# Exercise: comparing transverse speed of sound, elastic constant C44 and Poisson's ratio across crystals that contain zirconium

In this exercise we look at 16 crystals that contain zirconium. For each one, the transverse speed of sound, elastic constant C44 and Poisson's ratio were calculated with PBEsol, using the unnamed code.

```
crystal     structure  transverse speed of sound (km/s)  C44 (GPa)  Poisson's ratio
Zr3TaC4         Pm-3m                             4.728     174.17           0.2073
Zr2TaC2N        P-3m1                             4.501     218.69           0.2226
Zr2Ta2VN5       P-6m2                             4.276     159.95           0.2390
Ba2ZrTiO6      P4/mmm                             4.114      99.82           0.2418
ZrNbMoC2          R3m                             4.052      98.76           0.2680
ZrMoN2         P4/mmm                             3.920      90.54           0.3179
ZrAlWC         P6_3mc                             3.623     137.73           0.2271
ZrTiZn2O6          R3                             3.602      69.88           0.3330
ZrHf2TaN4       I-4m2                             3.594     113.55           0.2680
ZrTiCo2As2      P-4m2                             3.531      88.93           0.2715
Zr2InC       P6_3/mmc                             3.526      80.25           0.2193
ZrHfSiC        P4/mmm                             3.393      65.95           0.2542
Zr2TlC       P6_3/mmc                             3.003      68.48           0.2349
ZrTa2SiC4        P3m1                             2.644      41.52           0.3630
ZrHfSiGe       P4/mmm                             2.471      22.00           0.3244
ZrHfSn          P-62m                             2.401      70.63           0.2979
```

Reading down the elastic constant C44 column, Zr2TaC2N has the highest value at 218.69 GPa, and ZrHfSiGe has the lowest at 22.00 GPa. Comparing the columns, crystals with a higher elastic constant C44 mostly have a higher transverse speed of sound as well. An exception appears with ZrHf2TaN4 and ZrMoN2. Although ZrHf2TaN4 has the higher elastic constant C44 (113.55 GPa against 90.54 GPa), its transverse speed of sound of 3.594 km/s is lower than the 3.920 km/s of ZrMoN2. Here is one more exception to the tendency. Compare ZrHfSn (elastic constant C44: 70.63 GPa, transverse speed of sound: 2.401 km/s) with ZrHfSiC (elastic constant C44: 65.95 GPa, transverse speed of sound: 3.393 km/s). Of the two, ZrHfSn has the higher elastic constant C44, but its transverse speed of sound is lower. ZrTiZn2O6 and ZrHfSn are close in elastic constant C44 (69.88 GPa and 70.63 GPa) and still differ clearly in transverse speed of sound (3.602 km/s and 2.401 km/s).